This table brings together 12 crystals of space group P6_3/mmc and reports their mean nearest-neighbour distance, formation energy and density, which we compute with SevenNet-0 in SevenNet 0.13.0.

| crystal | mean nearest-neighbour distance (Å) | formation energy (eV/atom) | density (g/cm³) |
|---|---|---|---|
| Ti2GaCo3 | 2.48 | −0.4462 | 7.3 |
| Rh3Re | 2.67 | −0.0937 | 14.3 |
| AlAuS2 | 2.37 | −0.7145 | 5.9 |
| HgTe | 2.89 | −0.1153 | 7.8 |
| HfNi3 | 2.53 | −0.5175 | 11.4 |
| AlAuO2 | 1.99 | −1.9134 | 9.2 |
| ZrW3C2 | 2.30 | 0.0230 | 13.2 |
| ScInS3 | 2.56 | −1.1110 | 3.6 |
| LaCuO2 | 1.97 | −2.3718 | 5.3 |
| BaVS3 | 2.58 | −1.3789 | 4.2 |
| AlAuSe2 | 2.48 | −0.5609 | 6.6 |
| Ta3Al3C5 | 2.07 | −0.3956 | 9.0 |

ZrW3C2 has the highest formation energy in the table, 0.0230 eV/atom, and LaCuO2 the lowest, −2.3718 eV/atom. The table shows a tendency for the density to increase along with the formation energy. Compare AlAuSe2 with AlAuO2: the formation energy of AlAuSe2, −0.5609 eV/atom, exceeds that of AlAuO2, −1.9134 eV/atom, yet the density of AlAuSe2, 6.6 g/cm³, is lower than the 9.2 g/cm³ of AlAuO2. Another pair runs against the tendency. Although HgTe shows the higher formation energy (−0.1153 eV/atom, compared with −0.5175 eV/atom for HfNi3), its density of 7.8 g/cm³ is lower than that of HfNi3 (11.4 g/cm³). The formation energy climbs step by step as one element descends its group: AlAuO2 −1.9134 eV/atom, AlAuS2 −0.7145 eV/atom, AlAuSe2 −0.5609 eV/atom.